Calculated mean nearest-neighbour distance and density of crystals of three elements

Listed here are 7 crystals of three elements with their mean nearest-neighbour distance and density, calculated with PET-MAD-S 1.6 in UPET. The column for mean atomic mass is derived from the formula alone.

```
crystal   structure  mean atomic mass (u)  mean nearest-neighbour distance (Å)  density (g/cm³)
Ti3TaSi8         Cm                 45.77                               2.4775              5.3
Si2Ge3Pb     C222_1                 80.21                               2.4637              5.5
Cu3I2Br        Imm2                 87.39                               2.5089              5.7
PbSnS2           Cm                 97.51                               2.8525              6.2
AuHg2Bi       F-43m                201.78                               3.1456             14.0
TiTaRe2     Heusler                150.31                               2.7345             15.9
CuIr2W       P4/mmm                157.96                               2.6551             18.7
```

Of all entries, AuHg2Bi has the largest mean nearest-neighbour distance (3.1456 Å). Si2Ge3Pb has the smallest (2.4637 Å). Where the mean atomic mass is higher, the mean nearest-neighbour distance is usually larger too. CuIr2W and PbSnS2 go against this tendency. The mean atomic mass of CuIr2W is higher (157.96 u against 97.51 u), yet its mean nearest-neighbour distance is smaller (2.6551 Å against 2.8525 Å).